### Calculated density and lattice parameter a of crystals of space group I4/mcm that contain lead

Using SevenNet at the SevenNet-l3i5 level, I obtained the density and lattice parameter a for 10 crystals of space group I4/mcm that contain lead, as tabulated below. I list the mean atomic mass for reference. It follows from the chemical formula rather than from the calculations.

| crystal | density (g/cm³) | mean atomic mass (u) | a (Å) |
|---|---|---|---|
| PbS2 | 6.19 | 90.44 | 6.18 |
| BaPbO3 | 7.91 | 78.51 | 6.11 |
| GePb3O5 | 8.96 | 86.02 | 7.04 |
| RuPbO3 | 9.25 | 71.25 | 5.63 |
| HfPbO3 | 10.17 | 86.74 | 5.82 |
| HgPb2 | 11.26 | 205.00 | 7.61 |
| FePb2 | 11.66 | 156.75 | 6.90 |
| PdPb2 | 11.79 | 173.61 | 7.00 |
| RhPb2 | 12.44 | 172.44 | 6.82 |
| AuPb2 | 12.53 | 203.79 | 7.33 |

In terms of lattice parameter a, HgPb2 (7.61 Å) and RuPbO3 (5.63 Å) mark the two ends of the set. As a rule, though not without exceptions, the crystals with a higher mean atomic mass are also those whose lattice parameter a is larger. An exception is found for RhPb2 and GePb3O5: the mean atomic mass of RhPb2 is higher (172.44 u against 86.02 u), yet its lattice parameter a is smaller (6.82 Å against 7.04 Å). Among the crystals, 4 contain oxygen. Their mean lattice parameter a is 6.15 Å, compared with 6.97 Å for the others.